Band gap, effective hole mass and mean nearest-neighbour distance of crystals that contain molybdenum

This file covers 6 crystals that contain molybdenum. Their band gap, effective hole mass and mean nearest-neighbour distance are results of calculations with PBE+D3(BJ) in GPAW 26.7.0, not measured values. The data set includes crystals that exist only on paper. Whether each of them can be made is not something these calculations reveal.

```
crystal,band gap (eV),hole mass (mₑ),mean nearest-neighbour distance (Å)
WMo3S8 (Cmcm),0.758,0.70,2.40
W3MoTeSe4S3 (Pm),0.679,0.88,2.47
Mo4Se7S (Cm),0.700,0.91,2.49
Mo3TeSe4S (Cm),0.681,0.95,2.50
Mo4Te2Se5S (Pm),0.466,1.15,2.53
W3MoSe8 (P-6m2),0.797,0.87,2.53
```

The band gap ranges from 0.466 eV for Mo4Te2Se5S to 0.797 eV for W3MoSe8. As a tendency, the band gap is smaller for crystals whose effective hole mass is larger. The tendency does not hold for Mo4Se7S and W3MoTeSe4S3. Although the effective hole mass of Mo4Se7S is larger (0.91 mₑ compared with 0.88 mₑ), its band gap, 0.700 eV, is larger than that of W3MoTeSe4S3, 0.679 eV.